Table of band gap and effective electron mass for crystals that contain lanthanum

The table lists the band gap and effective electron mass of 8 crystals that contain lanthanum. All values were calculated with rSCAN in VASP. All structures had been relaxed with PBEsol first. That is a different method from the one used here.

| crystal | structure | band gap (eV) | electron mass (mₑ) |
|---|---|---|---|
| LaYAl2O6 | Fm-3m | 3.643 | 0.51 |
| LaAlO3 | cubic perovskite | 4.039 | 0.55 |
| LaYAl2O6 | I-42m | 4.209 | 0.64 |
| LaYSc2O6 | I-42m | 3.753 | 0.95 |
| La5ScO9 | R3 | 4.235 | 1.09 |
| La5YO9 | R3 | 4.323 | 1.19 |
| La5LuO9 | R3 | 4.339 | 1.23 |
| La5AlO9 | R3 | 4.375 | 3.21 |

The effective electron mass and the band gap tend to rise together. A larger effective electron mass mostly goes with a larger band gap. One exception is LaYSc2O6. It has a larger effective electron mass than LaAlO3 (0.95 mₑ against 0.55 mₑ), but a smaller band gap (3.753 eV against 4.039 eV). The largest value of the band gap is 4.375 eV, for La5AlO9. The smallest is 3.643 eV, for LaYAl2O6 (Fm-3m). The 4 crystals that contain yttrium have a mean band gap of 3.982 eV. The others have a mean of 4.247 eV.